For 9 crystals of space group Imm2, the minimum direct gaps were calculated with WC using GPAW, and the results are collected in the table below. Structural relaxation was done beforehand, with PBEsol. Unlike the other columns, the mean atomic mass was not calculated. It is fixed by the formula of each crystal.

```
crystal     minimum direct gap (eV)  mean atomic mass (u)
LaLuAl2O6                      4.38                 46.38
NaLaZr2O6                      3.85                 44.03
NaNO2                          2.61                 17.25
Si2GeSnO8                      2.35                 31.29
Zn2CdS3                        1.56                 56.56
Al4GaSb5                       1.04                 78.65
Cd3Se2S                        0.56                 87.87
Al2GaSb2As                     0.51                 73.69
AlGaInSb3                      0.21                 96.13
```

The minimum direct gap and the mean atomic mass broadly move in opposite directions. A crystal with a larger minimum direct gap will usually have a lower mean atomic mass, though not always. LaLuAl2O6 and NaNO2 go against this tendency. The minimum direct gap is larger for LaLuAl2O6 (4.38 eV) than for NaNO2 (2.61 eV), whereas the mean atomic mass of LaLuAl2O6, 46.38 u, is higher than that of NaNO2, 17.25 u.

LaLuAl2O6 has the largest minimum direct gap in the table, at 4.38 eV, whereas the smallest minimum direct gap belongs to AlGaInSb3, at 0.21 eV. The 4 crystals that contain oxygen have a mean minimum direct gap of 3.30 eV, compared with 0.78 eV for the others.